The table lists electron affinity, ionisation energy and band gap for 15 films with (010) faces that contain oxygen, calculated with PBE in GPAW 26.7.0. All crystal structures come from a prior relaxation with PBEsol.

| crystal | crystal structure | film | electron affinity (eV) | ionisation energy (eV) | band gap (eV) |
|---|---|---|---|---|---|
| CsCNO(010) | Pnma | 9.6 Å | 1.14 | 5.50 | 4.4 |
| Ta2O5(010) | – | 13 Å, O at the surface | 4.80 | 5.58 | 0.8 |
| ZrGeO4(010) | Cmmm | 16.7 Å | 6.11 | 7.11 | 1.0 |
| ZrHfO4(010) | Pmmn | 3.6 Å | 2.41 | 6.06 | 3.7 |
| Hf2In2O7(010) | C2/m | 9.0 Å | 4.29 | 7.07 | 2.8 |
| TaAlO4(010) | Pbcn | 16.9 Å | 3.92 | 7.04 | 3.1 |
| SiGeN2O(010) | Cc | 5.6 Å | 4.24 | 6.35 | 2.1 |
| MgSnO2(010) | P2_1/m | 5.3 Å | 2.93 | 4.44 | 1.5 |
| TiSnO4(010) | Cmmm | 13.3 Å | 5.37 | 7.29 | 1.9 |
| SiGeO4(010) | Cmmm | 15.3 Å | 5.33 | 7.65 | 2.3 |
| Si2CSO(010) | Cc | 6.2 Å | 2.50 | 6.18 | 3.7 |
| Mg2SnO4(010) | Pbam | 4.9 Å | 3.43 | 6.27 | 2.8 |
| GaHO2(010) | Pnma | 4.5 Å | 5.57 | 8.41 | 2.8 |
| Y2HfSiO7(010) | Cm | 4.6 Å | 1.58 | 4.74 | 3.2 |
| MgCdSnO4(010) | – | 10 Å, Mg at the surface | 5.29 | 6.66 | 1.4 |

As a tendency, ionisation energy is higher in crystals whose electron affinity is larger. Against the tendency: electron affinity 4.80 eV for Ta2O5(010) and 3.92 eV for TaAlO4(010), ionisation energy 5.58 eV and 7.04 eV. The ionisation energy of Ta2O5(010) is thus lower despite its larger electron affinity. The same departure occurs for ZrGeO4(010) relative to SiGeO4(010): with electron affinity at 6.11 eV against 5.33 eV, the ionisation energy of ZrGeO4(010) is lower, at 7.11 eV against 7.65 eV. Mean electron affinity: 5.23 eV for the 3 crystals that contain germanium, 3.60 eV for the rest.